Table of maximum gap near the Fermi level, change in volume per atom and distance to the site's neighbours for point defects in crystals that contain silicon

The maximum gap near the Fermi level, change in volume per atom and distance to the site's neighbours in this table belong to 7 point defects in crystals that contain silicon and result from calculations with AM05 in VASP.

| crystal | crystal structure | defect | max. gap near the Fermi level (eV) | change in volume (%) | mean distance to neighbours (Å) |
|---|---|---|---|---|---|
| Si7Ge5 | R3 | Sb-doped, cell of 24 atoms | 0.27 | 2.09 | 2.6021 |
| TiSiO4 | Cmmm | 12.5% F | 1.53 | 2.03 | 2.0626 |
| Si2GeN4 | R3m | O-doped, cell of 28 atoms | 1.78 | 1.46 | 1.9544 |
| Si3N4 | I-43d | O-doped, cell of 28 atoms | 3.71 | 0.78 | 1.8219 |
| Si | diamond | 1.85% P | 0.44 | −0.43 | 2.3499 |
| SiSn6O8 | F-43m | 16.7% Ge | 1.57 | −2.15 | 1.8810 |
| SiGe2 | C2/m | B-doped, cell of 24 atoms | 0.30 | −4.21 | 2.1336 |

Sb-doped Si7Ge5 has the largest distance to the site's neighbours in the table, 2.6021 Å, and O-doped Si3N4 has the smallest, 1.8219 Å. Sort the table by maximum gap near the Fermi level, and the distance to the site's neighbours mostly decreases along it. The tendency breaks for O-doped Si2GeN4 and SiSn6O8 with 16.7% Ge. With 1.78 eV against 1.57 eV, the maximum gap near the Fermi level of O-doped Si2GeN4 is larger, yet its distance to the site's neighbours (1.9544 Å) is larger than that of SiSn6O8 with 16.7% Ge (1.8810 Å).